## Calculated phonon-limited resistivity at 300 K, electron–phonon coupling constant and product of resistivity and mean free path of crystals that contain molybdenum

The table below lists the phonon-limited resistivity at 300 K, electron–phonon coupling constant and product of resistivity and mean free path of 15 crystals that contain molybdenum, calculated with PBEsol in the unnamed plane-wave code.

| crystal | structure | resistivity from phonons at 300 K (μΩ cm) | electron–phonon coupling λ | resistivity × mean free path (×10⁻¹⁶ Ω m²) |
|---|---|---|---|---|
| V3Mo | P4/mmm | 18 | 1.01 | 4.263 |
| Ru2WMo | P4/mmm | 13 | 0.92 | 4.457 |
| TiTaMo2 | Heusler | 12 | 0.69 | 4.978 |
| TaMo | Cmmm | 6 | 0.34 | 6.410 |
| NbMo2 | CdI2 type | 4 | 0.27 | 6.785 |
| VMoN2 | Imm2 | 12 | 0.36 | 8.700 |
| WMoN | Imma | 38 | 0.84 | 10.066 |
| NbMoN2 | Pmm2 | 18 | 0.48 | 10.578 |
| Nb2MoN3 | P-6m2 | 43 | 0.89 | 12.141 |
| Ta2Mo2CN | I-4m2 | 28 | 0.47 | 12.252 |
| TiMoC | I4_1md | 74 | 0.55 | 13.615 |
| Ti2NiMo | Heusler | 12 | 0.13 | 14.205 |
| Nb2RuMo | P4/mmm | 13 | 0.25 | 14.797 |
| WMoSi4 | P4/mmm | 14 | 0.09 | 50.038 |
| MoSiGe | I4mm | 18 | 0.09 | 55.311 |

Across the table, the electron–phonon coupling constant tends to decrease as the product of resistivity and mean free path increases, though not in every case. One departure from the trend concerns Nb2MoN3 and TaMo. With a product of resistivity and mean free path of 12.141 ×10⁻¹⁶ Ω m², Nb2MoN3 lies above TaMo at 6.410 ×10⁻¹⁶ Ω m², but its electron–phonon coupling constant, 0.89, is larger than that of TaMo, 0.34. No crystal in the table exceeds the product of resistivity and mean free path of MoSiGe, which is 55.311 ×10⁻¹⁶ Ω m², and none falls below that of V3Mo, which is 4.263 ×10⁻¹⁶ Ω m². Although the product of resistivity and mean free path is almost identical for Nb2MoN3 (12.141 ×10⁻¹⁶ Ω m²) and Ta2Mo2CN (12.252 ×10⁻¹⁶ Ω m²), the electron–phonon coupling constant is 0.89 for the former and 0.47 for the latter.